Films with (10-10) faces: surface energy and band gap

For 7 films with (10-10) faces, the following table gives the surface energy and band gap as calculated with PW91 in SIESTA.

| crystal | crystal structure | film | surface energy (J/m²) | band gap (eV) |
|---|---|---|---|---|
| KAgBr2(10-10) | P-3m1 | 11.0 Å | 0.136 | 2.34 |
| Rb2SnF6(10-10) | P-3m1 | 10.7 Å | 0.224 | 4.87 |
| BaNaP(10-10) | P-62m | 6.8 Å | 0.676 | 0.64 |
| LiAg(10-10) | NiAs type | 5.1 Å | 0.757 | 0.00 |
| ZnO(10-10) | wurtzite | 8.4 Å | 1.060 | 1.24 |
| CuRhO2(10-10) | R-3m | 3.6 Å | 1.154 | 0.00 |
| HfSi(10-10) | NiAs type | 6.4 Å | 1.395 | 0.00 |

Where the surface energy is higher, the band gap is mostly smaller. Compared with KAgBr2(10-10), Rb2SnF6(10-10) has a higher surface energy, 0.224 J/m² against 0.136 J/m², but a band gap that is larger, 4.87 eV against 2.34 eV.